The table below lists the calculated mean nearest-neighbour distance, Fermi velocity and formation energy of 11 crystals that contain aluminium. All values were obtained with TPSS in VASP.

<table>
<tr><th>crystal</th><th>structure</th><th>mean nearest-neighbour distance (Å)</th><th>mean Fermi velocity (×10⁵ m/s)</th><th>formation energy (eV/atom)</th></tr>
<tr><td>AlPt</td><td>R-3m</td><td>2.6372</td><td>9.8</td><td>-0.7762</td></tr>
<tr><td>Al2Pd</td><td>antifluorite</td><td>2.5611</td><td>10.7</td><td>-0.5219</td></tr>
<tr><td>AlSb</td><td>NiAs type</td><td>2.8628</td><td>7.3</td><td>0.0390</td></tr>
<tr><td>TiAl2W</td><td>Pmmm</td><td>2.7140</td><td>4.3</td><td>-0.2292</td></tr>
<tr><td>TiNbAl2</td><td>Pmmm</td><td>2.8082</td><td>4.0</td><td>-0.3766</td></tr>
<tr><td>TiAlPtW</td><td>P4mm</td><td>2.6894</td><td>3.5</td><td>-0.4370</td></tr>
<tr><td>TiAlPtRu</td><td>P4mm</td><td>2.6422</td><td>3.4</td><td>-0.8749</td></tr>
<tr><td>TiAl3</td><td>Cu3Au type</td><td>2.7970</td><td>5.1</td><td>-0.3899</td></tr>
<tr><td>Al2Pt</td><td>antifluorite</td><td>2.5647</td><td>10.0</td><td>-0.7869</td></tr>
<tr><td>TiAl2Mo</td><td>Pmmm</td><td>2.7143</td><td>4.1</td><td>-0.3102</td></tr>
<tr><td>AlPt</td><td>CsCl type</td><td>2.6648</td><td>9.5</td><td>-0.9270</td></tr>
</table>

Read row by row, the table suggests that the formation energy mostly follows the mean nearest-neighbour distance upward. One departure from the rule concerns AlPt (CsCl type) and Al2Pd. Although AlPt (CsCl type) has the larger mean nearest-neighbour distance (2.6648 Å, compared with 2.5611 Å), its formation energy of -0.9270 eV/atom is lower than the -0.5219 eV/atom of Al2Pd. Averaged over the 5 crystals that contain platinum, the formation energy is -0.7604 eV/atom. For the remainder, the average is -0.2981 eV/atom.